### Table of minimum direct gap, ionisation energy and surface energy for films that contain iodine

The following table holds calculated minimum direct gap, ionisation energy and surface energy for 10 films that contain iodine. The calculations used PBE and were run in GPAW.

```
crystal            crystal structure    film  minimum direct gap (eV)  ionisation energy (eV)  surface energy (J/m²)
Ca4TeCI2(010)                   C2/m   4.2 Å                     1.02                     3.3                   0.40
RbNaHI(110)                     P4mm  12.3 Å                     3.26                     4.7                   0.07
Ba6SiGeI4(010)                  Fdd2   3.6 Å                     0.52                     2.6                   0.29
NaAlAsI(110)                    Fmmm   5.9 Å                     0.79                     4.4                   0.18
BaI2(001)                       Pnma  10.8 Å                     4.12                     6.6                   0.05
Cs2PtI3Cl3(11-20)                R3m  16.1 Å                     1.18                     6.0                   0.06
CsRbICl(11-20)                   R3m   5.1 Å                     3.75                     5.3                   0.12
CsI(110)                   CsCl type   9.9 Å                     3.27                     4.9                   0.11
Y3C2I(11-20)                   P-3m1   7.5 Å                     0.58                     2.9                   1.13
Ag2IBr(100)                   P4/nmm   8.6 Å                     1.45                     5.7                  −0.05
```

The largest minimum direct gap in the table belongs to BaI2(001), the smallest minimum direct gap to Ba6SiGeI4(010). The ionisation energy and the minimum direct gap mostly rise together: crystals with a higher ionisation energy usually show a larger minimum direct gap. Cs2PtI3Cl3(11-20) and CsI(110) depart from this pattern. The ionisation energy is higher for Cs2PtI3Cl3(11-20) (6.0 eV) than for CsI(110) (4.9 eV), yet the minimum direct gap of Cs2PtI3Cl3(11-20), at 1.18 eV, is smaller than the 3.27 eV found for CsI(110).